Crystals that contain manganese, Young's modulus, maximum atomic spin moment, degree of spin polarisation near the Fermi level and volume per atom

This entry lists 14 crystals that contain manganese together with their Young's modulus, maximum atomic spin moment, degree of spin polarisation near the Fermi level and volume per atom, which I obtained from PBEsol calculations in the unnamed plane-wave code.

| crystal | structure | Young's modulus (GPa) | max. spin moment of an atom (μB) | degree of spin polarisation (%) | volume per atom (Å³) |
|---|---|---|---|---|---|
| MnFeB2 | Pmn2_1 | 442 | 1.61 | 51 | 7.905 |
| Mn3AlCo4 | Im-3m | 301 | 2.56 | 86 | 11.082 |
| Mn6AlAuC2 | P4/mmm | 291 | 2.61 | 9 | 11.111 |
| Mn6AlCuC2 | P4/mmm | 289 | 2.24 | 18 | 10.705 |
| MnAl2Ir | P4/mmm | 283 | 1.62 | 69 | 12.868 |
| Mn6AlAgC2 | P4/mmm | 281 | 2.59 | 13 | 11.135 |
| MnFe4Co3 | Im-3m | 276 | 2.57 | 19 | 10.998 |
| Mn3AlIr4 | Im-3m | 238 | 3.31 | 89 | 13.456 |
| Mn2ZnNi | P4/mmm | 166 | 3.10 | 45 | 12.280 |
| MnAlNiAu | Pmmm | 165 | 3.10 | 69 | 13.345 |
| Sr2MnO3 | Immm | 162 | 2.75 | 22 | 14.227 |
| MnCoSb4 | P2/m | 146 | 2.04 | 35 | 20.198 |
| K2MnCoF6 | P4/mmm | 76 | 3.98 | 72 | 13.740 |
| MnPdSb | half-Heusler | 72 | 3.84 | 62 | 19.122 |

MnFeB2 has the highest Young's modulus in the table, 442 GPa, and MnPdSb the lowest, 72 GPa. Crystals with a higher Young's modulus mostly have a smaller volume per atom, though not without exceptions. Compare Mn3AlCo4 with Mn6AlCuC2: the first has the higher Young's modulus (301 GPa against 289 GPa) and still the larger volume per atom (11.082 Å³ against 10.705 Å³).